**Computed effective hole mass and band gap across crystals of three elements**

The table lists effective hole mass and band gap for 14 crystals of three elements, calculated with PBE+U in VASP. The crystal structures come from an earlier relaxation with PBE. The mean atomic mass is not a calculated result. It follows from the formula.

```
crystal   structure  hole mass (mₑ)  band gap (eV)  mean atomic mass (u)
GdGaO3          R3c            2.01            3.4                 54.99
Hf3GeO8        Pmmm            2.10            1.4                 61.34
Ti3GeO8        Pmmm            2.05            1.6                 28.69
GeSn3O8        Pmmm            1.58            0.5                 46.40
Be2Cd3S5        R3m            0.48            1.6                 51.56
ScCoO3         R-3c            1.87            1.5                 30.38
Ti2N2O           Cc            1.31            1.7                 27.95
Mg3Zn2O5       R-3m            1.33            2.8                 28.37
MnZn4S5      P6_3mc            0.69            1.6                 47.68
YGaO3           R3c            2.83            3.4                 41.33
KFeTe2         C2/c            0.78            0.5                 87.54
LaGd3O6          Pm            1.05            3.8                 70.67
Mn2PCl         R-3m            0.82            2.0                 44.08
Ta3SbO10       Pmm2            1.83            0.8                 58.90
```

Of the crystals listed, 3 contain germanium. Their mean band gap is 1.2 eV, that of the others 2.1 eV. The table shows no consistent connection between band gap and mean atomic mass.